# Table: formation energy, minimum direct gap, density and volume per atom for crystals of three elements

This table holds the formation energy, minimum direct gap, density and volume per atom for 14 crystals of three elements. None of it is measured: the numbers were computed with r2SCAN, using the unnamed code.

| crystal | structure | formation energy (eV/atom) | minimum direct gap (eV) | density (g/cm³) | volume per atom (Å³) |
|---|---|---|---|---|---|
| NbFeSb | half-Heusler | -0.257 | 1.40 | 8.640 | 17.3 |
| HfGeO4 | P-42_1m | -2.701 | 3.26 | 7.997 | 10.9 |
| SrHfO3 | Pnma | -3.654 | 4.78 | 7.641 | 13.7 |
| ZrCdN2 | P3m1 | -0.926 | 1.66 | 6.921 | 13.9 |
| GaIn5N6 | P3m1 | -0.148 | 0.18 | 6.763 | 14.9 |
| Zr4GeO10 | Immm | -3.118 | 1.78 | 6.229 | 10.6 |
| Ga3SbAs2 | Pm | -0.353 | 0.23 | 5.391 | 24.7 |
| TlAsF6 | R-3 | -2.338 | 5.55 | 5.388 | 15.2 |
| In2AuCl3 | P-3m1 | -0.569 | 1.58 | 5.313 | 27.8 |
| Cs2Sn2O3 | R-3m | -1.560 | 1.30 | 4.982 | 26.2 |
| ZnCd3S4 | I-42m | -0.862 | 1.73 | 4.633 | 23.8 |
| YCN | C2/m | -0.758 | 1.44 | 4.487 | 14.2 |
| GeSnO4 | C2/m | -1.530 | 2.90 | 3.481 | 20.3 |
| Al5As2P3 | Imm2 | -0.698 | 1.67 | 2.924 | 21.4 |

Of all the entries, GaIn5N6 has the highest formation energy, at -0.148 eV/atom, and SrHfO3 has the lowest, at -3.654 eV/atom. If you sort by formation energy, you will see the minimum direct gap fall as the formation energy rises for most of the crystals, though not for every one. For Al5As2P3 and Cs2Sn2O3 the rule breaks down. The formation energy is -0.698 eV/atom for Al5As2P3 and -1.560 eV/atom for Cs2Sn2O3, while the minimum direct gap is 1.67 eV for Al5As2P3 and 1.30 eV for Cs2Sn2O3, so the minimum direct gap of Al5As2P3 is larger. If we take only the 5 crystals that contain oxygen, the formation energy averages -2.513 eV/atom. Over the remaining crystals it averages -0.768 eV/atom.